**Elastic constant C12 and Young's modulus in crystals of space group P312, calculated values**

PET-MAD-S 1.6 calculations in UPET supply the elastic constant C12 and Young's modulus for the 15 crystals of space group P312 of this table. The column of mean atomic mass is taken from the formula of each crystal. Whether each of these crystals can be made is not settled by such calculations. Some of them exist only on paper.

```
crystal    C12 (GPa)  Young's modulus (GPa)  mean atomic mass (u)
NaCaLaI6        13.8                   23.3                   107
NaCaLaBr6       17.7                   28.5                    76
BaLiGaF6        36.2                   58.6                    36
BaNaGaF6        41.9                   56.2                    38
BaGaAgF6        69.3                   29.4                    48
LiNiIO6         85.7                   98.9                    32
SrMoGeO6       124.1                  116.5                    39
MoGePbO6       124.3                  106.9                    52
CaMoGeO6       132.2                  130.4                    34
Ta6CN2         143.7                  315.2                   125
Nb6CN2         148.5                  219.1                    66
HfCdMoO6       156.1                  122.7                    54
Ta4CN          159.0                  323.4                   125
V6CN2          161.1                  325.4                    38
CdMoSiO6       170.6                  148.6                    37
```

At 325.4 GPa, the Young's modulus of V6CN2 is the highest in the table. That of NaCaLaI6, at 23.3 GPa, is the lowest. In most cases, a crystal with a higher elastic constant C12 also has a higher Young's modulus. One exception is BaGaAgF6. It has a higher elastic constant C12 than BaLiGaF6, 69.3 GPa against 36.2 GPa, but a lower Young's modulus, 29.4 GPa against 58.6 GPa. The tendency also fails for HfCdMoO6 compared with Ta6CN2. Although HfCdMoO6 has a higher elastic constant C12, 156.1 GPa against 143.7 GPa, its Young's modulus is lower: 122.7 GPa against 315.2 GPa. Averaged over the 4 crystals that contain carbon, the Young's modulus is 295.8 GPa, against 83.6 GPa for the rest.